Table of work function and density of states near the Fermi level for films with (0001) faces

The table below lists the work function and density of states near the Fermi level of 8 films with (0001) faces, calculated with WC in Quantum ESPRESSO 7.5. The crystal structures were relaxed beforehand with PBE.

| crystal | crystal structure | film | work function (eV) | DOS within 0.2 eV of the Fermi level (states/eV per atom) |
|---|---|---|---|---|
| Ag(0001) | hcp | 12.1 Å | 4.55 | 0.30 |
| In(0001) | R-3m | 9.8 Å | 4.03 | 0.52 |
| Hf(0001) | hcp | 17.7 Å | 4.44 | 1.06 |
| TiAg(0001) | – | 9 Å, Ag at the surface | 3.93 | 1.08 |
| Ti(0001) | – | 9 Å, Ti at the surface | 4.51 | 1.73 |
| TiTa(0001) | – | 9 Å, Ta at the surface | 5.00 | 1.79 |
| Sc3Cd(0001) | P6_3/mmc | 10.4 Å | 3.74 | 1.84 |
| TiNb(0001) | – | 9 Å, Nb at the surface | 4.90 | 1.88 |

The largest work function in the table belongs to TiTa(0001), with 5.00 eV. The smallest belongs to Sc3Cd(0001), with 3.74 eV. Knowing the density of states near the Fermi level of a crystal in this table says little about its work function. Split the table into the 4 crystals that contain titanium and the rest. The mean work function is 4.58 eV for the first group and 4.19 eV for the second.